**Computed volume per atom and minimum direct gap across crystals of space group P6_3/mmc**

This table collects calculated volume per atom and minimum direct gap for 11 crystals of space group P6_3/mmc, obtained with r2SCAN in the unnamed code. The mean atomic mass is not a calculated result but follows from the formula.

| crystal | volume per atom (Å³) | mean atomic mass (u) | minimum direct gap (eV) |
|---|---|---|---|
| AlAgO2 | 11.007 | 41.7 | 3.00 |
| AlAgSe2 | 23.177 | 73.2 | 1.49 |
| Ge | 22.817 | 72.6 | 0.27 |
| LaN | 21.518 | 76.5 | 0.63 |
| ScIn3C3 | 15.464 | 60.8 | 0.62 |
| ScAl3C3 | 11.580 | 23.1 | 1.72 |
| Na2CO3 | 12.039 | 17.7 | 3.98 |
| C | 5.656 | 12.0 | 5.24 |
| YN | 17.148 | 51.5 | 1.37 |
| CaF2 | 12.007 | 26.0 | 6.94 |
| ScGa3C3 | 12.070 | 41.5 | 1.83 |

The volume per atom ranges from 5.656 Å³ for C to 23.177 Å³ for AlAgSe2. In this table, mean atomic mass and volume per atom tend to rise together. AlAgO2 has a higher mean atomic mass than Na2CO3 (41.7 u against 17.7 u), yet its volume per atom is smaller: 11.007 Å³ against 12.039 Å³. A mean volume per atom of 11.362 Å³ holds for the 5 crystals that contain carbon, and a mean of 17.946 Å³ for all others.